Each row of the table is one of 10 films with (10-10) faces. The ionisation energy, minimum direct gap and electron affinity are given for each. The calculations used PBEsol and were run in Quantum ESPRESSO 7.5.

| crystal | crystal structure | film | ionisation energy (eV) | minimum direct gap (eV) | electron affinity (eV) |
|---|---|---|---|---|---|
| HgS(10-10) | wurtzite | 14.4 Å | 5.48 | 0.249 | 5.23 |
| Cd4TeSe3(10-10) | – | 15 Å, Te at the surface | 5.08 | 0.569 | 4.51 |
| NaLaTe2(10-10) | R-3m | 5.3 Å | 4.54 | 0.587 | 3.99 |
| HgTe(10-10) | P3_121 | 6.5 Å | 4.84 | 0.609 | 4.44 |
| Sc4Al2Ga3N9(10-10) | – | 8 Å, Al at the surface | 5.32 | 0.745 | 4.67 |
| CdSe(10-10) | – | 15 Å, Se at the surface | 5.66 | 0.977 | 4.68 |
| Sr4Se3S(10-10) | R-3m | 6.3 Å | 4.26 | 1.229 | 3.20 |
| GaP(10-10) | – | 10 Å, P at the surface | 5.24 | 1.410 | 3.93 |
| Ge(10-10) | R-3 | 3.6 Å, H-capped | 5.39 | 2.212 | 3.18 |
| GeC(10-10) | wurtzite | 14.0 Å, H-capped | 4.34 | 2.432 | 1.91 |

A rough rule holds in this set. A larger minimum direct gap tends to come with a smaller electron affinity. Treat it as a tendency only. The trend does not hold for every pair. Compare CdSe(10-10) with NaLaTe2(10-10). The minimum direct gap of CdSe(10-10) is 0.977 eV, that of NaLaTe2(10-10) is 0.587 eV. But the electron affinity of CdSe(10-10) is larger, at 4.68 eV against 3.99 eV. In this set, HgS(10-10) has the largest electron affinity: 5.23 eV. GeC(10-10) lies at the other end, with 1.91 eV.